# On the distance to the site's neighbours and change in volume per atom of scandium-doped crystals that contain oxygen

This table holds calculated distance to the site's neighbours and change in volume per atom for 10 scandium-doped crystals that contain oxygen, obtained with PET-OMat-S in UPET 0.3.1.

```
crystal    crystal structure                      defect  mean distance to neighbours (Å)  change in volume (%)
YH3O3                   P6_3  Sc-doped, cell of 28 atoms                             2.41                -1.978
LuVO4                 I4_1/a  Sc-doped, cell of 24 atoms                             2.27                -1.589
AlInO3                   R32  Sc-doped, cell of 40 atoms                             2.14                -0.657
Ba2ZrO4               I4/mmm  Sc-doped, cell of 35 atoms                             2.14                -0.385
Ba2TiSnO6              Fm-3m  Sc-doped, cell of 40 atoms                             2.14                 0.098
Ba2ZrSnO6             P4/mmm  Sc-doped, cell of 30 atoms                             2.81                 0.230
ZrHf3O8                P-42m  Sc-doped, cell of 24 atoms                             2.10                 0.399
SrTiO3                I4/mcm  Sc-doped, cell of 40 atoms                             2.07                 1.635
Ti3VO8                  Cmmm  Sc-doped, cell of 24 atoms                             2.09                 1.746
AlGaAg2O4              P-3m1  Sc-doped, cell of 32 atoms                             2.10                 2.925
```

As a tendency, crystals with a larger change in volume per atom showed a smaller distance to the site's neighbours. This did not hold for Sc-doped Ba2ZrSnO6 and Sc-doped AlInO3. Sc-doped Ba2ZrSnO6 had a larger change in volume per atom (0.230 %, against -0.657 % for Sc-doped AlInO3), and yet its distance to the site's neighbours was larger: 2.81 Å against 2.14 Å.